## Calculated net spin moments per atom for crystals of four elements

15 crystals of four elements. Columns: net spin moments per atom. Values calculated with PBE, run in FLEUR. Input structures: relaxed with PBEsol. The mean atomic mass needs no calculation and is given from the formula.

| crystal | structure | net moment per atom (μB) | mean atomic mass (u) |
|---|---|---|---|
| AlFe3Co2Ni2 | I4mm | 1.5 | 53.72 |
| FeCo3Ni3Pd2 | P31m | 1.2 | 69.06 |
| Mn2GaCo4Ge | R-3m | 1.1 | 61.00 |
| Fe2Co6NiSi3 | I4/mmm | 1.0 | 50.69 |
| Co2Ni4PdPt | Pmmm | 0.9 | 81.77 |
| FeCoNi4Pt6 | I4/mmm | 0.8 | 126.67 |
| MnAl2ReSn2 | P-4m2 | 0.4 | 88.76 |
| FePb2TeO6 | Fm-3m | 0.4 | 69.38 |
| FeWMoB2 | Cmmm | 0.3 | 71.45 |
| Li3Ni3TeO8 | R-3m | 0.3 | 30.17 |
| Co2Pt2SiGe | P-6m2 | 0.3 | 101.46 |
| Ba2CoHgO4 | P4/mmm | 0.2 | 74.77 |
| Ti2Nb3CrN6 | P3m1 | 0.2 | 42.54 |
| TiCo3Pt3Mo | P-4m2 | 0.2 | 113.23 |
| HfTiNb2O8 | Cmm2 | 0.1 | 45.01 |

In this set, net spin moment per atom does not follow mean atomic mass in any clear way. The largest net spin moment per atom belongs to AlFe3Co2Ni2 (1.5 μB) and the smallest to HfTiNb2O8 (0.1 μB).